We report the mean nearest-neighbour distance, density of states near the Fermi level and density of 7 crystals of space group Pm-3m that contain oxygen. Every value results from a calculation with optB86b-vdW in VASP.

| crystal | mean nearest-neighbour distance (Å) | DOS within 0.2 eV of the Fermi level (states/eV per atom) | density (g/cm³) |
|---|---|---|---|
| CaCd3O4 | 2.37 | 0.11 | 6.85 |
| Cd3HgO4 | 2.39 | 0.12 | 9.16 |
| SrCd3O4 | 2.42 | 0.16 | 7.13 |
| Y3GaO | 2.53 | 0.54 | 5.76 |
| Y3InO | 2.57 | 0.57 | 6.18 |
| Y3AlO | 2.54 | 0.58 | 4.96 |
| Y3ScO | 2.61 | 1.20 | 4.84 |

The density of states near the Fermi level and the mean nearest-neighbour distance follow a common trend: where the density of states near the Fermi level is higher, the mean nearest-neighbour distance is usually larger too. Compared with Y3InO, Y3AlO has a higher density of states near the Fermi level (0.58 states/eV per atom against 0.57 states/eV per atom), yet a smaller mean nearest-neighbour distance (2.54 Å against 2.57 Å), contrary to the trend. Y3ScO has the largest mean nearest-neighbour distance in the table (2.61 Å), and CaCd3O4 has the smallest mean nearest-neighbour distance (2.37 Å). In the series Y3AlO 2.54 Å, Y3GaO 2.53 Å, Y3InO 2.57 Å, one element moves down its group of the periodic table, and the mean nearest-neighbour distance changes direction along the way.